Here are change in volume per atom and distance to the site's neighbours of 10 point defects in crystals that contain niobium. Every number comes from a PET-OMat-S calculation in UPET.

| crystal | crystal structure | defect | change in volume (%) | mean distance to neighbours (Å) |
|---|---|---|---|---|
| Ta3NbN4O4 | Cm | Mo-doped, cell of 48 atoms | -0.09 | 2.05 |
| Nb4O5 | P4_2/nmc | Ti-doped, cell of 36 atoms | -0.68 | 2.09 |
| Nb3CN2 | I4/mmm | 6.67% Ta | -0.17 | 2.18 |
| TaNbCN | P3m1 | O-doped, cell of 36 atoms | -0.37 | 2.28 |
| Zr4NbN5 | C2/m | 10% O | 0.29 | 2.39 |
| Nb4N5 | I4/m | 5% P | 3.30 | 2.40 |
| TaNbSi4 | P2 | 4.17% Al | 0.49 | 2.88 |
| NbIr | P4/mmm | Zr-doped, cell of 32 atoms | 0.65 | 2.89 |
| TiNbSi4 | F222 | 16.7% Zr | 1.29 | 2.90 |
| Nb | I4/mmm | Zr-doped, +1.5% biaxial strain in the (001) plane, cell of 32 atoms | 0.52 | 3.10 |

Sorting by change in volume per atom roughly sorts by distance to the site's neighbours as well, with a larger change in volume per atom usually meaning a larger distance to the site's neighbours. The tendency breaks for Nb4N5 with 5% P and Zr-doped Nb. Although the change in volume per atom of Nb4N5 with 5% P (3.30 %) is larger than that of Zr-doped Nb (0.52 %), the distance to the site's neighbours of Nb4N5 with 5% P (2.40 Å) is smaller than that of Zr-doped Nb (3.10 Å). For the 5 entries that contain nitrogen, the average distance to the site's neighbours comes to 2.26 Å, and for the remainder to 2.77 Å.